## Results for crystals that contain palladium, density of states near the Fermi level and Fermi velocity

Calculated density of states near the Fermi level and Fermi velocity are given for 10 crystals that contain palladium. The calculations were done with r2SCAN+rVV10 in VASP 6.6.1. Before these calculations, the structures had been relaxed with PBE. The mean atomic mass is fixed by the formula. It is not obtained from the calculations.

```
crystal                DOS within 0.2 eV of the Fermi level (states/eV per atom)  mean Fermi velocity (×10⁵ m/s)  mean atomic mass (u)
AuPdSn2 (P-3m1)                                                              0.3                          10.347                 135.2
MnPdSb (half-Heusler)                                                        0.3                           8.523                  94.4
Pd2BiSb (P-6m2)                                                              0.5                           8.159                 135.9
Fe2PdPt (I4/mmm)                                                             0.6                           4.677                 103.3
FePd3 (Cu3Au type)                                                           0.6                           3.855                  93.8
CoPd (R-3m)                                                                  1.1                           3.641                  82.7
Ni3Pd (Fm-3m)                                                                1.0                           3.501                  70.6
FePd (CsCl type)                                                             1.1                           3.315                  81.1
Ni2PdPt (I4/mmm)                                                             1.2                           3.046                 104.7
PdPt (I4_1/amd)                                                              1.9                           2.718                 150.8
```

In most cases, a higher Fermi velocity goes with a lower density of states near the Fermi level. Exceptions may occur. Against this tendency, the density of states near the Fermi level of CoPd (1.1 states/eV per atom) is higher than that of Ni3Pd (1.0 states/eV per atom), although CoPd has a higher Fermi velocity (3.641 ×10⁵ m/s against 3.501 ×10⁵ m/s). If only the 3 crystals that contain platinum are taken, the mean Fermi velocity is 3.480 ×10⁵ m/s. For the others, the mean is 5.906 ×10⁵ m/s.